# Table of density, formation energy and volume per atom for crystals of space group Amm2

The data set covers 8 crystals of space group Amm2. For each crystal it gives density, formation energy and volume per atom, calculated with r2SCAN using VASP.

\begin{tabular}{lrrr}
\hline
crystal & density (g/cm³) & formation energy (eV/atom) & volume per atom (Å³) \\
\hline
Li8GeSnO8 & 3.47 & -2.131 & 9.962 \\
CsCN & 3.44 & -0.431 & 25.572 \\
TaNb2WP4 & 9.03 & -0.917 & 15.509 \\
Al4As3N & 3.76 & -0.587 & 19.155 \\
ScZr5VTe2 & 6.85 & -0.503 & 21.752 \\
BaCaHf2O6 & 7.53 & -3.687 & 13.899 \\
CaHf2PbO6 & 8.60 & -3.260 & 13.526 \\
TiAl6Ru3 & 6.05 & -0.615 & 14.074 \\
\hline
\end{tabular}

A larger volume per atom tends to go with a higher formation energy. Compare BaCaHf2O6 with Li8GeSnO8. The volume per atom of BaCaHf2O6, 13.899 Å³, is larger than the 9.962 Å³ of Li8GeSnO8. The formation energy of BaCaHf2O6, -3.687 eV/atom, is lower than the -2.131 eV/atom of Li8GeSnO8. This goes against the tendency.